The following 12 point defects in crystals that contain oxygen were calculated with PET-OMat-S in UPET, and the table reports their change in volume per atom and distance to the site's neighbours.

| crystal | crystal structure | defect | change in volume (%) | mean distance to neighbours (Å) |
|---|---|---|---|---|
| HfTi3O8 | C2/m | 16.7% Ga | 0.419 | 2.0243 |
| Zr3HfO8 | P-42m | Nb-doped, cell of 24 atoms | −1.225 | 2.0161 |
| ZrSiO4 | I4_1/amd | Sb-doped, cell of 36 atoms | 3.556 | 1.8783 |
| ZrO2 | P4_2/nmc | 12.5% Nb, −0.5% biaxial strain in the (001) plane | −1.037 | 1.9995 |
| HfV2MoO8 | Cmmm | Nb-doped, cell of 24 atoms | 2.869 | 2.0134 |
| Cu2O | Pn-3m | 6.25% Be | −2.661 | 1.5230 |
| Zr2WMoO10 | Cm | 10% N | 2.161 | 1.8527 |
| Li2ZrO3 | C2/c | Pb-doped, cell of 36 atoms | 8.060 | 2.5213 |
| Li2TaNbO6 | R3 | Mg-doped, cell of 40 atoms | −0.207 | 2.1100 |
| MgO | wurtzite | 2.78% N | 0.277 | 2.0252 |
| SiGeO4 | Cmmm | 12.5% N, +1% biaxial strain in the (001) plane | 1.064 | 1.8827 |
| NaLi7O4 | P-43m | Ag-doped, cell of 48 atoms | 1.354 | 2.3685 |

The changes in volume per atom and distances to the site's neighbours listed here do not follow each other in any evident way. Of the crystals in the table, 3 contain lithium. Their mean distance to the site's neighbours is 2.3333 Å, while that of the rest is 1.9128 Å. Of all entries, Pb-doped Li2ZrO3 shows the largest distance to the site's neighbours (2.5213 Å). At the other end stands Cu2O with 6.25% Be, with 1.5230 Å.